## Computed formation energy, mean nearest-neighbour distance and density of selected crystals that contain tellurium

For 7 crystals that contain tellurium, the formation energy, mean nearest-neighbour distance and density were calculated with PET-OMat-S, using UPET, and are summarised in the table. The column of mean atomic mass is derived from the chemical formula alone.

| crystal | structure | formation energy (eV/atom) | mean atomic mass (u) | mean nearest-neighbour distance (Å) | density (g/cm³) |
|---|---|---|---|---|---|
| Cd2HgTe3 | P3m1 | -0.3588 | 134.7 | 2.87 | 6.115 |
| Hg3Te2Se | C222_1 | -0.1683 | 156.0 | 2.78 | 7.439 |
| CsVAs2Te7 | C2 | -0.1834 | 111.5 | 2.77 | 4.375 |
| Ga7Te10 | R32 | -0.3358 | 103.8 | 2.64 | 5.127 |
| Al2GaTe2S2 | Pm | -0.4872 | 63.3 | 2.45 | 3.966 |
| PTe3H | R-3 | 0.3441 | 83.0 | 2.37 | 6.145 |
| Fe2TeC | Pmc2_1 | 0.4397 | 62.8 | 2.02 | 8.106 |

A general tendency is seen: as the density becomes higher, the formation energy mostly becomes higher too. One departure from this is found for Cd2HgTe3 compared with CsVAs2Te7. The density is higher for Cd2HgTe3 (6.115 g/cm³ against 4.375 g/cm³), but the formation energy is lower (-0.3588 eV/atom against -0.1834 eV/atom). For Fe2TeC, a formation energy of 0.4397 eV/atom is obtained, the highest in the table. The lowest, -0.4872 eV/atom, is obtained for Al2GaTe2S2. A similar density does not imply a similar formation energy: Cd2HgTe3 and PTe3H, with 6.115 g/cm³ and 6.145 g/cm³, have a formation energy of -0.3588 eV/atom and 0.3441 eV/atom, respectively.